Calculations with PBEsol in the unnamed plane-wave code gave maximum atomic spin moment, substitution energy and density of states near the Fermi level for 6 nitrogen-doped crystals, as tabulated below.

\begin{tabular}{lrrrrr}
\hline
crystal & crystal structure & defect & max. spin moment of an atom (μB) & substitution energy (eV) & DOS within 0.4 eV of the Fermi level (states/eV per atom) \\
\hline
Mn3SnC & Pm-3m & N-doped, cell of 35 atoms & 0.9 & -0.94 & 0.80 \\
NbVC2 & P-6m2 & N-doped, cell of 36 atoms & 0.2 & -2.31 & 0.79 \\
CrNiSe2 & P-3m1 & N-doped, cell of 36 atoms & 2.6 & 0.91 & 0.62 \\
Ni3O8 & R-3 & N-doped, cell of 33 atoms & 1.0 & 0.56 & 0.45 \\
NbVIr2O8 & Pmmm & N-doped, cell of 24 atoms & 0.7 & 2.75 & 0.45 \\
Mg6ZnCrO8 & P4/mmm & N-doped, cell of 32 atoms & 2.7 & 2.45 & 0.04 \\
\hline
\end{tabular}

Of all entries, N-doped Mn3SnC shows the highest density of states near the Fermi level and N-doped Mg6ZnCrO8 the lowest: 0.80 states/eV per atom against 0.04 states/eV per atom. Crystals with a higher density of states near the Fermi level mostly have a lower substitution energy. N-doped Mn3SnC and N-doped NbVC2 run against this tendency. N-doped Mn3SnC has the higher density of states near the Fermi level, 0.80 states/eV per atom against 0.79 states/eV per atom, yet its substitution energy is higher: -0.94 eV against -2.31 eV.